Calculated mean nearest-neighbour distance, minimum optical phonon frequency and elastic constant C13 are given for 21 crystals that contain zinc. The calculations were done with PBEsol in Quantum ESPRESSO. Unlike the other columns, the mean atomic mass is taken from the formula. No calculation is needed for it.

| crystal | structure | mean nearest-neighbour distance (Å) | min. optical phonon at Γ (cm⁻¹) | mean atomic mass (u) | C13 (GPa) |
|---|---|---|---|---|---|
| Zn2TeSe | P3m1 | 2.4885 | 43 | 84.33 | 32.81 |
| Zn2CdHgSe4 | R3m | 2.5081 | 22 | 94.96 | 40.17 |
| Mg2ZnO3 | I4/mmm | 2.1059 | 161 | 27.00 | 112.36 |
| SrZnNF | P4/nmm | 2.2679 | 46 | 46.50 | 52.44 |
| MgZn2SeS2 | I-4m2 | 2.3719 | 70 | 49.69 | 56.36 |
| Zn6Te3Se2S | P3m1 | 2.4677 | 27 | 80.42 | 34.26 |
| ZnHg2Te3 | I-4m2 | 2.7354 | 21 | 141.56 | 38.53 |
| Zn2Cd | P6/mmm | 2.6602 | 44 | 81.06 | 49.51 |
| Zn3HgSeS3 | P3m1 | 2.3622 | 29 | 71.49 | 46.04 |
| Zn2SeS | P-4m2 | 2.3573 | 78 | 60.45 | 59.53 |
| Ca2ZnN2 | I4/mmm | 2.0406 | 161 | 34.71 | 44.26 |
| Mg3ZnSe4 | P4/mmm | 2.6716 | -31 | 56.77 | 38.28 |
| MgZn2Se2S | I-4m2 | 2.4117 | 61 | 57.51 | 52.58 |
| MgZn2Se3 | I-4m2 | 2.4647 | 60 | 65.33 | 49.97 |
| Zn5TeSe2S2 | I-4m2 | 2.4079 | 46 | 67.66 | 54.77 |
| ZnCd3S4 | P-4m2 | 2.4554 | 46 | 66.36 | 57.63 |
| Zn3BeS4 | P3m1 | 2.2334 | 59 | 41.67 | 47.96 |
| Mg2ZnCdO4 | P4/mmm | 2.2002 | 109 | 36.30 | 113.37 |
| ZnCdO2 | P-4m2 | 2.0328 | 93 | 52.45 | 117.57 |
| Zn2TeSe | P-4m2 | 2.5054 | 58 | 84.33 | 46.33 |
| ZnTe | P6_422 | 2.6610 | 41 | 96.49 | 42.53 |

A tendency is seen between minimum optical phonon frequency and mean nearest-neighbour distance. Where the minimum optical phonon frequency is higher, the mean nearest-neighbour distance is mostly smaller. Zn2TeSe (P-4m2) is an exception. Its minimum optical phonon frequency is higher than that of Zn3HgSeS3 (58 cm⁻¹ against 29 cm⁻¹). Yet its mean nearest-neighbour distance, 2.5054 Å, is larger than that of Zn3HgSeS3, 2.3622 Å.

By convention, an imaginary phonon frequency is written here as a negative number. Any structure with such a frequency is taken to be unstable in this form.